**Density and volume per atom of crystals that contain phosphorus**

VASP calculations with PBEsol supplied the density and volume per atom of the 16 crystals that contain phosphorus tabulated below.

```
crystal             density (g/cm³)  volume per atom (Å³)
Al5SbP2N2 (R3m)               3.360                17.131
SrEu2P2O8 (R-3m)              5.952                12.478
CdPbP2 (P-4m2)                5.967                26.546
AlSb2AsP2 (P3m1)              4.039                27.913
AlGa2In3P6 (P3m1)             4.241                22.733
Sn2P2O7 (P2_1/c)              4.105                15.129
Mo3As2P (R32)                 8.491                15.277
BaPbPBr (Pmm2)                4.442                42.556
CrNiP (P-62m)                 6.966                11.256
Ga2InSb2P (Imm2)              5.338                27.412
B12Bi2SbAs3P6 (Pm)            5.436                13.747
B8P3N5 (Cm)                   3.263                 7.934
Zn3AsP (Pmm2)                 5.376                18.659
NbP (I4_1md)                  6.622                15.533
Cs3P2BrCl8 (C2/m)             3.318                29.459
Mg2ScPO2 (I4/mmm)             3.229                13.417
```

Mo3As2P shows the highest density in the table (8.491 g/cm³), while Mg2ScPO2 shows the lowest (3.229 g/cm³). No clear relation between density and volume per atom appears in this table. Density is the mean atomic mass divided by the volume per atom. With the mass in u and the volume in Å³, multiplying by 1.6605 gives g/cm³. A mean density of 3.880 g/cm³ holds for the 3 crystals that contain aluminium. For the remaining crystals it is 5.270 g/cm³.

Not all of these crystals need exist outside of calculations, since calculations of this kind do not show whether they can be made.